### Calculated density and mean nearest-neighbour distance of crystals that contain carbon

Calculations with SevenNet-0 in SevenNet supplied the density and mean nearest-neighbour distance of the 11 crystals that contain carbon shown in the table. Unlike the other columns, the mean atomic mass derives from the formula rather than from the calculations.

```
crystal    structure  density (g/cm³)  mean nearest-neighbour distance (Å)  mean atomic mass (u)
GeC             R-3m            5.572                                 1.79                    42
LaNi2B2C      I4/mmm            6.804                                 1.90                    48
V2C        CdI2 type            5.736                                 2.02                    38
ScZrRu6C2     P4/mmm            9.278                                 2.20                    77
Si6Ge3C           Cm            3.471                                 2.21                    40
ZrRu3C         Pm-3m            9.777                                 2.22                    81
HfNb4C2N3        R3m            9.004                                 2.22                    62
ZrNbCN           R3m            7.304                                 2.26                    53
Si9Ge2C         P3m1            2.945                                 2.27                    34
Zr4TaC5       I4/mmm            7.921                                 2.30                    61
TiNbAlC        P-3m1            5.187                                 2.34                    45
```

Knowing the mean nearest-neighbour distance of one of these crystals gives little indication of its mean atomic mass. A close match in mean nearest-neighbour distance between Si6Ge3C (2.21 Å) and HfNb4C2N3 (2.22 Å) does not extend to the mean atomic mass, which is 40 u and 62 u respectively. Of all entries, the largest mean nearest-neighbour distance belongs to TiNbAlC (2.34 Å) and the smallest mean nearest-neighbour distance to GeC (1.79 Å).